The table below lists the lattice parameter a, elastic constant C12 and elastic constant C11 of 6 crystals with the fluorite structure that contain tin. All values were calculated with PBEsol in CP2K 2026.2.

| crystal | a (Å) | C12 (GPa) | C11 (GPa) |
|---|---|---|---|
| GaSn2 | 6.9010 | 42 | 55.0 |
| AgSn2 | 6.7777 | 51 | 81.5 |
| PdSn2 | 6.5552 | 66 | 118.6 |
| PtSn2 | 6.5435 | 73 | 144.8 |
| RhSn2 | 6.4492 | 78 | 145.5 |
| IrSn2 | 6.4389 | 88 | 174.0 |

The largest lattice parameter a in the table belongs to GaSn2 (6.9010 Å). The smallest lattice parameter a belongs to IrSn2 (6.4389 Å). The ordering by the elastic constant C12 is the exact reverse of the ordering by the lattice parameter a in this table.